With VASP, the substitution energy, density of states near the Fermi level, distance to the site's neighbours and change in volume per atom were computed at the r2SCAN+D3(BJ) level for 11 bromine-doped crystals, which are collected in the following table.

```
crystal     crystal structure                      defect  substitution energy (eV)  DOS within 0.4 eV of the Fermi level (states/eV per atom)  mean distance to neighbours (Å)  change in volume (%)
NbW3Se6S2                P3m1  Br-doped, cell of 36 atoms                      1.02                                                       0.29                           2.6341                −0.760
TaMo3Se8                P-6m2  Br-doped, cell of 36 atoms                      1.00                                                       0.36                           2.6308                 0.017
PtTe                     R-3m  Br-doped, cell of 28 atoms                      0.34                                                       0.42                           2.6394                −0.165
TaReMo2S8                Pmm2  Br-doped, cell of 24 atoms                      0.14                                                       0.27                           2.6141                 1.627
PtSnSe3S                 P3m1  Br-doped, cell of 24 atoms                      0.09                                                       0.15                           2.8792                 2.889
TaWS4                   P-3m1  Br-doped, cell of 36 atoms                     −0.04                                                       0.30                           2.6519                 0.693
TaS2                CdI2 type  Br-doped, cell of 27 atoms                     −0.31                                                       0.33                           2.7545                 2.225
NbSe2                   P-6m2  Br-doped, cell of 36 atoms                     −0.63                                                       0.71                           2.6807                 0.680
HfSiTe                 P4/nmm  Br-doped, cell of 24 atoms                     −0.66                                                       0.22                           2.8685                −0.079
HfTe2               CdI2 type  Br-doped, cell of 27 atoms                     −0.74                                                       0.27                           2.8360                −0.531
TaMoTe2Se2               P3m1  Br-doped, cell of 24 atoms                     −1.33                                                       0.24                           2.7072                −1.016
```

For most crystals in the table, a larger distance to the site's neighbours is accompanied by a lower substitution energy. One deviation is found for Br-doped PtSnSe3S and Br-doped TaMoTe2Se2. The distance to the site's neighbours is 2.8792 Å for Br-doped PtSnSe3S and 2.7072 Å for Br-doped TaMoTe2Se2, while the substitution energy is 0.09 eV and −1.33 eV, so the substitution energy of Br-doped PtSnSe3S is higher despite its larger distance to the site's neighbours. Likewise, a larger distance to the site's neighbours is obtained for Br-doped NbW3Se6S2 than for Br-doped TaReMo2S8 (2.6341 Å against 2.6141 Å), while the substitution energy of Br-doped NbW3Se6S2, at 1.02 eV, is higher than the 0.14 eV computed for Br-doped TaReMo2S8. Averaged over the 3 crystals that contain molybdenum, the distance to the site's neighbours is 2.6507 Å. For the other crystals the average is 2.7430 Å.

The defects are neutral, and their energies are given for atoms exchanged with the pure elements.